**Table of surface energy and mean nearest-neighbour distance for films that contain tantalum**

The table lists surface energy and mean nearest-neighbour distance for 11 films that contain tantalum, calculated with PET-OMat-S in UPET 0.3.1.

```
crystal	crystal structure	film	surface energy (J/m²)	mean nearest-neighbour distance (Å)
TaNbAl6(010)	C2/m	3.8 Å	1.836	2.647
Ta4InTe4Se4(001)	F-43m	16.8 Å	0.185	2.630
TaVRu2(110)	P4/mmm	6.2 Å	2.615	2.592
Ta2GaC(11-20)	P6_3/mmc	7.7 Å	2.486	2.281
Ta2NbC3(001)	Immm	19.0 Å	2.910	2.207
ZrTaCN(11-20)	R3m	4.8 Å	2.686	2.176
Ta2NbV2C5(010)	Immm	8.8 Å	1.082	2.102
ZrTa2C3(10-10)	P-3m1	8.3 Å	3.340	2.101
TiTa2C3(10-10)	P-3m1	10.8 Å	3.445	2.096
Na2TaNbO6(11-20)	R-3	5.5 Å	0.675	1.960
MgTaNbO6(100)	P-42_1m	9.5 Å	0.870	1.931
```

Mean nearest-neighbour distance and surface energy look unrelated across these entries. The 6 crystals that contain carbon have a mean surface energy of 2.658 J/m², the others one of 1.236 J/m². The mean nearest-neighbour distance barely differs between TaNbAl6(010) (2.647 Å) and Ta4InTe4Se4(001) (2.630 Å). The surface energy does: 1.836 J/m² against 0.185 J/m². Of all entries, TiTa2C3(10-10) reaches the highest surface energy (3.445 J/m²), while Ta4InTe4Se4(001) has the lowest (0.185 J/m²).